A table of density of states near the Fermi level, density and mean nearest-neighbour distance for crystals of space group P3m1

For 9 crystals of space group P3m1, the table gives the density of states near the Fermi level, density and mean nearest-neighbour distance. These are calculated values, obtained with PBEsol in VASP. Only the mean atomic mass is not a calculated result. It is obtained from the chemical formula.

| crystal | DOS within 0.2 eV of the Fermi level (states/eV per atom) | density (g/cm³) | mean atomic mass (u) | mean nearest-neighbour distance (Å) |
|---|---|---|---|---|
| Co2PtRh | 1.12 | 13.65 | 103.96 | 2.53 |
| In4CoCu3 | 0.71 | 8.30 | 88.61 | 2.65 |
| Si3Sn5 | 0.16 | 4.92 | 84.73 | 2.59 |
| GaCuTeO | 0.49 | 6.34 | 69.22 | 2.16 |
| AlIn3AsN3 | 0.17 | 6.10 | 61.05 | 2.12 |
| ZrTiWN3 | 0.45 | 9.79 | 60.83 | 2.15 |
| Ni2PCl | 0.92 | 5.19 | 45.95 | 2.15 |
| Ni2PF | 0.60 | 5.87 | 41.84 | 1.98 |
| Fe2NCl | 0.69 | 5.24 | 40.29 | 1.96 |

The mean nearest-neighbour distance spans from 1.96 Å for Fe2NCl to 2.65 Å for In4CoCu3. If you sort the crystals by mean atomic mass, the mean nearest-neighbour distance mostly increases along with it, though a few crystals break the pattern. One exception is AlIn3AsN3, with a mean atomic mass of 61.05 u and a mean nearest-neighbour distance of 2.12 Å, compared with Ni2PCl, with a mean atomic mass of 45.95 u and a mean nearest-neighbour distance of 2.15 Å. Its mean atomic mass is higher, but its mean nearest-neighbour distance is smaller.